## Density and mean nearest-neighbour distance of crystals of space group P4mm that contain germanium

This table brings together 8 crystals of space group P4mm that contain germanium and their density and mean nearest-neighbour distance. The numbers come from PBE calculations run in CP2K 2026.2. The mean atomic mass is fixed by the formula, so it is not a calculated result like the rest.

```
crystal      density (g/cm³)  mean nearest-neighbour distance (Å)  mean atomic mass (u)
ScTaGe2Te2               8.1                                2.852                   104
Ta2Ge2BiSb              11.4                                2.808                   140
Ta2Si3Ge                 9.5                                2.706                    86
La2Pd3IrGe4              9.0                                2.676                   108
LaYPt4Ge4               11.0                                2.667                   130
Zr2Ge2TeO                6.8                                2.648                    79
Pd2SiGe                  8.4                                2.531                    78
CoNiSi2Ge2               6.2                                2.379                    53
```

If you sort the crystals by density, the mean atomic mass generally climbs along with it, if not at every single step. Ta2Si3Ge goes against this: its density is higher than that of ScTaGe2Te2 (9.5 g/cm³ against 8.1 g/cm³), yet its mean atomic mass is lower (86 u against 104 u).

For ScTaGe2Te2, the volume per atom is 21.3 Å³, while for Ta2Si3Ge it is 15.1 Å³. That difference explains why ScTaGe2Te2 is less dense than Ta2Si3Ge despite its heavier atoms, since density is the mean atomic mass divided by the volume per atom. Looking down the density column, the largest value belongs to Ta2Ge2BiSb (11.4 g/cm³) and the smallest to CoNiSi2Ge2 (6.2 g/cm³).